Calculated with PBEsol in the unnamed code, the density of states near the Fermi level, formation energy and mean nearest-neighbour distance of 18 crystals of space group R3m are summarized in the following table. The column of mean atomic masses follows from the composition alone and required no calculation.

```
crystal	DOS within 0.2 eV of the Fermi level (states/eV per atom)	formation energy (eV/atom)	mean atomic mass (u)	mean nearest-neighbour distance (Å)
Co2RhRu2	1.35	0.1564	84.6	2.540
InBiSbAs	0.57	0.0699	130.1	2.942
Ti2VMo2N5	0.53	-1.1355	40.9	2.080
LiAu2Sn2Pb	0.48	-0.2586	140.9	2.758
ZrTi2NbN4	0.40	-1.7153	42.0	2.151
Hf2CO	0.39	-1.3774	96.2	2.098
Nb2GaC	0.39	-0.6134	66.9	2.327
Au2PCl	0.30	0.0424	115.1	2.327
Zr2Hf2CN3	0.29	-1.6987	74.2	2.260
Hf4TiC2N3	0.25	-1.5376	82.8	2.227
Si7C3	0.24	0.1870	23.3	1.981
LaB3C3	0.22	-0.1072	29.6	1.680
Ga3InBBi5	0.16	0.2972	138.0	2.650
AlGa4Sb4N	0.14	0.0382	80.7	2.432
InCuTe2	0.13	-0.1768	108.4	2.618
Ga3InBSb5	0.07	0.1136	94.4	2.554
B5As2PN2	0.06	-0.0635	26.3	1.758
Ga3InBAs5	0.03	-0.0745	70.9	2.358
```

The density of states near the Fermi level and the formation energy do not appear to be related in any systematic way here. Of all entries, Co2RhRu2 has the highest density of states near the Fermi level (1.35 states/eV per atom) and Ga3InBAs5 the lowest (0.03 states/eV per atom). For Ga3InBAs5 0.03 states/eV per atom, Ga3InBSb5 0.07 states/eV per atom, Ga3InBBi5 0.16 states/eV per atom, each step down the group raises the density of states near the Fermi level.

Whether each of these crystals can actually be made is not established by such calculations. Some are known only on paper.